Using CP2K with PBE, we computed the band gap, electron affinity and ionisation energy of 20 films that contain chlorine. The table gives the values. The crystal structures had been relaxed with PBEsol before these calculations.

```
crystal            crystal structure                               film  band gap (eV)  electron affinity (eV)  ionisation energy (eV)
BaHCl(100)                    P4/nmm                              8.7 Å          3.592                    1.24                     4.8
PbHCl(11-20)                P6_3/mmc                              3.9 Å          1.236                    3.67                     4.9
CuCl(10-10)                 wurtzite                              6.4 Å          1.367                    3.63                     5.0
LiAgCl2(10-10)                  R-3m                              4.3 Å          1.534                    3.73                     5.3
Na3Ag2Cl5(010)                  Immm                              5.5 Å          2.344                    2.98                     5.3
Si2Ge2Cl(010)                      –  13 Å, H-capped, Cl at the surface          0.375                    5.29                     5.7
Li2HCl(11-20)                   R-3m                             15.0 Å          3.867                    1.82                     5.7
BaCSNCl(010)                  P2_1/m                              9.1 Å          3.994                    1.71                     5.7
Si3GeCl(010)                       –  13 Å, H-capped, Cl at the surface          0.665                    5.10                     5.8
RbK5Cl6(010)                    C2/m                             20.0 Å          4.401                    1.43                     5.8
CsRbCl2(10-10)                 P-3m1                             12.0 Å          4.527                    1.72                     6.2
NaCl(110)                  rock salt                             11.9 Å          4.324                    1.97                     6.3
Na4TlBrCl4(11-20)               R-3m                              4.1 Å          4.182                    2.14                     6.3
Cs2TiBr2Cl4(110)                Imm2                              6.0 Å          1.934                    4.39                     6.3
Rb2CdCl4(100)                 I4/mmm                              5.2 Å          3.662                    2.79                     6.5
Li4BrCl3(010)                   C2/m                              7.3 Å          4.871                    1.86                     6.7
LaCl3(0001)                   P6_3/m                             10.8 Å          4.309                    2.57                     6.9
NaLiCl2(110)                  P4/mmm                              5.4 Å          5.486                    1.51                     7.0
ZnCl2(100)                    Pna2_1                              6.4 Å          4.431                    2.97                     7.4
Li2BrCl(11-20)                  P3m1                              4.0 Å          5.542                    2.09                     7.6
```

Of the crystals in the table, Li2BrCl(11-20) had the largest band gap (5.542 eV) and Si2Ge2Cl(010) the smallest band gap (0.375 eV). Crystals with a larger band gap mostly had a higher ionisation energy as well, though not in every case. An exception to this was found in BaHCl(100) compared with Si2Ge2Cl(010): 3.592 eV against 0.375 eV for the band gap, which is larger for BaHCl(100), but 4.8 eV against 5.7 eV for the ionisation energy, which is lower for BaHCl(100). The band gap hardly separated RbK5Cl6(010) (4.401 eV) from ZnCl2(100) (4.431 eV). The ionisation energy did: 5.8 eV for RbK5Cl6(010), 7.4 eV for ZnCl2(100).